The values in the table are the maximum atomic spin moment and gap between filled and empty levels of 9 point defects in crystals that contain fluorine, each calculated with LAK in VASP 6.6.1. The atomic positions and cells came from an earlier relaxation with r2SCAN.

| crystal | crystal structure | defect | max. spin moment of an atom (μB) | gap between filled and empty levels (eV) |
|---|---|---|---|---|
| MgF2 | P4_2/mnm | In-doped, cell of 24 atoms | 0.46 | 0.1 |
| BaLiF3 | cubic perovskite | F interstitial, cell of 41 atoms | 0.45 | 1.5 |
| NaIO2F2 | Cmcm | Hg-doped, cell of 24 atoms | 0.47 | 0.8 |
| RbNaF2 | R-3m | F vacancy, cell of 27 atoms | 0.03 | 0.4 |
| KMgF3 | cubic perovskite | K vacancy, cell of 39 atoms | 0.04 | 0.0 |
| CaMgF4 | P4/mmm | Ag-doped, cell of 24 atoms | 0.60 | 0.0 |
| K2NaAlF6 | Fm-3m | K vacancy, cell of 39 atoms | 0.04 | 0.0 |
| CrF3 | R-3c | Zn-doped, cell of 32 atoms | 2.85 | 0.0 |
| MnF2 | P4_2/mnm | Ni-doped, cell of 24 atoms | 4.60 | 2.6 |

The largest maximum atomic spin moment belonged to Ni-doped MnF2 (4.60 μB), the smallest to the F vacancy in RbNaF2 (0.03 μB). The gaps between filled and empty levels did not follow the maximum atomic spin moments in any evident way.